This data set lists the surface energy, ionisation energy, band gap and electron affinity of 8 films with (001) faces that contain oxygen, all calculated with PBEsol in GPAW.

```
crystal        crystal structure    film  surface energy (J/m²)  ionisation energy (eV)  band gap (eV)  electron affinity (eV)
MgSn2O5(001)                Cmcm   5.1 Å                  1.933                     5.9           0.22                   5.702
TiSiO4(001)                 P2_1   4.8 Å                  1.282                     6.0           0.96                   5.003
TiO2(001)               I4_1/amd  21.5 Å                  1.186                     6.2           1.39                   4.848
TaNO(001)                   C2/m   6.4 Å                  1.289                     6.1           1.87                   4.194
ZnSiO3(001)                 C2/m  16.6 Å                  0.776                     7.6           2.75                   4.897
Zn2Te3O8(001)               C2/c  17.3 Å                  0.395                     5.9           3.27                   2.595
HfGeO4(001)               I4_1/a  10.4 Å                  1.160                     7.6           3.77                   3.819
NaClO4(001)                 Cmcm   3.6 Å                  0.113                     7.4           5.58                   1.812
```

- The surface energy is highest for MgSn2O5(001), with 1.933 J/m², and lowest for NaClO4(001), with 0.113 J/m².
- A higher surface energy mostly goes together with a smaller band gap in this set, with some exceptions.
- An example that runs the other way is TaNO(001), whose surface energy of 1.289 J/m² is higher than the 1.282 J/m² of TiSiO4(001), while its band gap, 1.87 eV, is larger than the 0.96 eV found for TiSiO4(001).